For 7 crystals that contain sulfur, we calculated the Young's modulus, formation energy and effective electron mass with rVV10 in the unnamed plane-wave code, and the results are gathered in the table below.

```json
[
  {"crystal": "ScGeSb3S7 (P3m1)", "Young's modulus (GPa)": 58.0, "formation energy (eV/atom)": -0.706, "electron mass (mₑ)": 0.255},
  {"crystal": "Si3GeS8 (I-42m)", "Young's modulus (GPa)": 49.9, "formation energy (eV/atom)": -0.630, "electron mass (mₑ)": 0.419},
  {"crystal": "SnS (Pnma)", "Young's modulus (GPa)": 45.9, "formation energy (eV/atom)": -0.624, "electron mass (mₑ)": 0.217},
  {"crystal": "Pb4TeSeS2 (Pm)", "Young's modulus (GPa)": 42.8, "formation energy (eV/atom)": -0.545, "electron mass (mₑ)": 0.256},
  {"crystal": "Ge2SeS (P2_1/c)", "Young's modulus (GPa)": 41.0, "formation energy (eV/atom)": -0.345, "electron mass (mₑ)": 0.326},
  {"crystal": "Ga4Te2SeS (Cm)", "Young's modulus (GPa)": 38.5, "formation energy (eV/atom)": -0.468, "electron mass (mₑ)": 0.124},
  {"crystal": "Ag2C2SN2O (Pm)", "Young's modulus (GPa)": 10.3, "formation energy (eV/atom)": -0.043, "electron mass (mₑ)": 0.760}
]
```

- Crystals with a higher Young's modulus mostly have a lower formation energy, although this is a tendency rather than a strict rule.
- An exception appears with Ge2SeS and Ga4Te2SeS. The formation energy of Ge2SeS is higher (-0.345 eV/atom, against -0.468 eV/atom for Ga4Te2SeS), even though Ge2SeS has the higher Young's modulus (41.0 GPa, against 38.5 GPa).
- The formation energy ranges from -0.706 eV/atom for ScGeSb3S7 up to -0.043 eV/atom for Ag2C2SN2O.

Calculations of this kind do not tell us whether all of these crystals can actually be made. Some of them exist only on paper.